Calculated density of states near the Fermi level and work function of films with (10-10) faces

Calculations with PBEsol in Quantum ESPRESSO were carried out for 7 films with (10-10) faces. The table gives the resulting density of states near the Fermi level and work function. All calculations were performed on structures that had been relaxed beforehand with PBE.

| crystal | crystal structure | film | DOS within 0.2 eV of the Fermi level (states/eV per atom) | work function (eV) |
|---|---|---|---|---|
| Sc(10-10) | hcp | 17.2 Å | 2.03 | 3.565 |
| HfTiC2(10-10) | R-3m | 5.5 Å | 0.65 | 4.012 |
| ZrTiN2(10-10) | R-3m | 5.4 Å | 0.56 | 3.862 |
| WN(10-10) | – | 8 Å, W at the surface | 0.52 | 4.459 |
| TiMoN2(10-10) | P-3m1 | 9.9 Å | 0.44 | 4.266 |
| ZrN(10-10) | NiAs type | 11.1 Å | 0.39 | 4.034 |
| Pd3Te4I2(10-10) | – | 11 Å, I at the surface | 0.29 | 5.202 |

Crystals with a higher density of states near the Fermi level tend to have a smaller work function, although the relation is not strict. Not every pair follows the trend, however. WN(10-10) has a higher density of states near the Fermi level than ZrN(10-10), with 0.52 states/eV per atom compared with 0.39 states/eV per atom, but its work function of 4.459 eV is larger than the 4.034 eV of ZrN(10-10). Of the crystals in the table, Pd3Te4I2(10-10) has the largest work function at 5.202 eV, and Sc(10-10) the smallest at 3.565 eV.